## Sheets that contain oxygen: band gap, electron affinity and ionisation energy

Calculated band gap, electron affinity and ionisation energy for 7 sheets that contain oxygen. Method: HSE06. Code: VASP 6.6.1. Structures were relaxed beforehand with a different method, PBE+D3(BJ).

| crystal | form | band gap (eV) | electron affinity (eV) | ionisation energy (eV) |
|---|---|---|---|---|
| Si3As2O9 | 2 layers | 6.6 | 1.0 | 7.594 |
| ZrP2H2O6 | 2 layers | 6.1 | 1.6 | 7.719 |
| Hg2SiO4 | 2 layers | 4.2 | 3.6 | 7.822 |
| Ge2CO2 | 4 layers | 2.8 | 5.6 | 8.405 |
| Hg6Si2O7 | 2 layers | 2.8 | 3.7 | 6.509 |
| SbBrO | 2 layers | 2.4 | 4.9 | 7.264 |
| NbIBrO | single layer | 1.9 | 4.2 | 6.095 |

The electron affinity of Ge2CO2 is the largest here, 5.6 eV. That of Si3As2O9 is the smallest, 1.0 eV. Crystals with a larger electron affinity mostly have a smaller band gap. Not without exceptions. One case that does not fit: Ge2CO2 against NbIBrO. The electron affinity of Ge2CO2 is larger (5.6 eV against 4.2 eV). Its band gap is larger (2.8 eV against 1.9 eV).